## Electron affinity, mean nearest-neighbour distance, ionisation energy and band gap computed for a set of sheets that contain fluorine

We calculated electron affinity, mean nearest-neighbour distance, ionisation energy and band gap for 6 sheets that contain fluorine. All values come from LDA calculations carried out in SIESTA.

```
crystal                 form  electron affinity (eV)  mean nearest-neighbour distance (Å)  ionisation energy (eV)  band gap (eV)
TlF                 2 layers                     2.7                               2.4361                     5.7          3.012
InF             single layer                     3.1                               2.3133                     4.8          1.670
PbClF           single layer                     4.0                               2.6546                     7.3          3.277
PbBrF           single layer                     4.3                               2.7049                     7.2          2.849
CdF2     parallel, F over Cd                     5.4                               2.2450                     8.8          3.465
PbF4                3 layers                     9.1                               2.0542                    10.8          1.649
```

As a rule, though not without exceptions, the electron affinity is larger for crystals whose ionisation energy is higher. The tendency does not hold for TlF and InF. Although the ionisation energy of TlF is higher (5.7 eV compared with 4.8 eV), its electron affinity of 2.7 eV is smaller than the 3.1 eV of InF. The mean electron affinity is 5.8 eV for the 3 crystals that contain lead and 3.7 eV for all other entries.